## Calculated net spin moments per atom of crystals that contain sulfur

The table below lists the net spin moments per atom I have calculated so far for 13 crystals that contain sulfur, using HSE06 in the unnamed code. The starting point was a set of structures relaxed earlier with PBEsol. Mean atomic masses follow from the formulas alone. They are not output of the calculations.

| crystal | structure | net moment per atom (μB) | mean atomic mass (u) |
|---|---|---|---|
| Mn2CrS3 | C2/m | 0.17 | 43.01 |
| MnHg2S3 | I-4m2 | 0.00 | 92.05 |
| HfVS4 | P2_1/m | 0.17 | 59.61 |
| Ba4Co2Cu4SeS3O4 | Amm2 | 0.33 | 64.47 |
| CrAuS2 | R-3m | 0.75 | 78.27 |
| Mn2CdHgS4 | P3m1 | 1.25 | 68.89 |
| LiCrSO | P3m1 | 0.75 | 26.75 |
| CsCrS2 | R-3m | 0.75 | 62.26 |
| NdS | rock salt | 1.59 | 88.15 |
| In2FeS4 | spinel | 0.57 | 59.10 |
| Ta3FeS6 | P6_322 | 0.11 | 79.11 |
| Cs4Fe2S5 | Cm | 0.73 | 73.06 |
| FeRh2S4 | C2/m | 0.00 | 55.70 |

As far as these results go, there is no clear link between net spin moment per atom and mean atomic mass.